The values of maximum atomic spin moment and gap between filled and empty levels in the table come from HSE06@PBE calculations in GPAW on 8 point defects in crystals that contain nitrogen. The structures come from a prior relaxation with PBEsol.

| crystal | crystal structure | defect | max. spin moment of an atom (μB) | gap between filled and empty levels (eV) |
|---|---|---|---|---|
| CsCN | Amm2 | N vacancy, cell of 35 atoms | 0.76 | 3.78 |
| Si3Ge3N8 | R3 | 6.25% C | 0.22 | 2.21 |
| AlN | wurtzite | H interstitial, cell of 49 atoms | 0.19 | 2.17 |
| Si2N2O | Cmc2_1 | N vacancy, cell of 29 atoms | 0.18 | 1.67 |
| Si3N4 | P31c | S-doped, cell of 28 atoms | 0.19 | 1.47 |
| SiGeN2O | P2_1 | Si vacancy, cell of 29 atoms | 0.42 | 1.41 |
| GaNO4 | I-4 | Sn-doped, cell of 24 atoms | 0.24 | 1.11 |
| Ga2InN3 | I-4m2 | Ga vacancy, +2% biaxial strain in the (001) plane, cell of 29 atoms | 0.24 | 0.48 |

Across the table, the maximum atomic spin moment gives no clear guide to the gap between filled and empty levels. The table places the N vacancy in CsCN at the top in gap between filled and empty levels, with 3.78 eV, and the Ga vacancy in Ga2InN3 at the bottom, with 0.48 eV.